The table lists the distance to the site's neighbours and change in volume per atom of 9 point defects in crystals that contain selenium, which we calculate with PBEsol in the unnamed code.

```
crystal     crystal structure                      defect  mean distance to neighbours (Å)  change in volume (%)
InCuSe2                 I-42d  Pd-doped, cell of 32 atoms                            2.458                  −2.0
MnGa2Se4                  I-4                      10% Ge                            2.514                   0.1
MgCu2SiSe4             Pmn2_1  Cl-doped, cell of 32 atoms                            2.536                   0.9
In3AgP2Se2              P-4m2  Tl-doped, cell of 32 atoms                            2.596                   0.4
Mg2CdSe3                   Cc                    16.7% As                            2.597                   0.2
GaCdSbSe                  R3m                    14.3% Ag                            2.627                  −1.1
Hg2SeS                   P3m1  Bi-doped, cell of 32 atoms                            2.785                   2.4
CdSe                 wurtzite  Sn-doped, cell of 36 atoms                            2.802                   1.6
HgSe              zinc blende  Cl-doped, cell of 32 atoms                            2.896                   1.3
```

The table shows a tendency for the change in volume per atom to increase with the distance to the site's neighbours. A case that does not fit is the comparison of GaCdSbSe with 14.3% Ag (distance to the site's neighbours 2.627 Å, change in volume per atom −1.1 %) with Cl-doped MgCu2SiSe4 (distance to the site's neighbours 2.536 Å, change in volume per atom 0.9 %), where the larger distance to the site's neighbours is accompanied by a smaller change in volume per atom.

Cl-doped HgSe and Bi-doped Hg2SeS contradict the tendency too. The distance to the site's neighbours is 2.896 Å for Cl-doped HgSe and 2.785 Å for Bi-doped Hg2SeS, so Cl-doped HgSe has the larger distance to the site's neighbours, yet the change in volume per atom of Cl-doped HgSe, at 1.3 %, is smaller than the value of 2.4 % for Bi-doped Hg2SeS. The change in volume per atom is largest for Bi-doped Hg2SeS, at 2.4 %, and smallest for Pd-doped InCuSe2, at −2.0 %.